Unnamed-code calculations with HSE06 give the minimum direct gap, electron affinity and ionisation energy of the 14 films that contain oxygen listed here. Structures were relaxed beforehand with PBE.

```
crystal,crystal structure,film,minimum direct gap (eV),electron affinity (eV),ionisation energy (eV)
RbBiO2(001),C2/c,10.1 Å,3.208,1.81,5.018
InCuO2(11-20),R-3m,6.7 Å,1.442,3.97,5.402
MgO(110),rock salt,7.5 Å,3.259,2.23,5.492
In2WO6(001),P4_2/mnm,9.6 Å,2.833,2.96,5.797
ScAlMgO4(11-20),R3m,8.2 Å,5.041,1.60,6.636
PbSbClO2(100),Cmcm,11.4 Å,2.749,4.02,6.764
Al2O3(100),Pbcn,14.2 Å,5.694,1.57,7.234
KBrO3(11-20),R3m,12.1 Å,5.782,1.70,7.476
SiO2(110),C222_1,13.2 Å,3.175,4.43,7.605
SnO2(100),P4_2/nmc,10.8 Å,1.786,6.03,7.659
MgWO4(010),P2/c,17.3 Å,4.873,3.23,8.096
HfSnO4(010),Cmmm,10.4 Å,2.943,5.27,8.140
TiO2(010),Pbca,13.9 Å,3.786,5.11,8.896
CO2(001),P4_12_12,12.7 Å,7.850,2.85,10.572
```

Where the electron affinity is larger, the minimum direct gap is usually smaller. An exception is TiO2(010): its electron affinity is larger than that of In2WO6(001) (5.11 eV against 2.96 eV), yet its minimum direct gap is larger (3.786 eV against 2.833 eV). HfSnO4(010) likewise departs from the trend relative to InCuO2(11-20), combining a larger electron affinity (5.27 eV vs. 3.97 eV) with a larger minimum direct gap (2.943 eV vs. 1.442 eV). The minimum direct gap is largest for CO2(001), at 7.850 eV, and smallest for InCuO2(11-20), at 1.442 eV.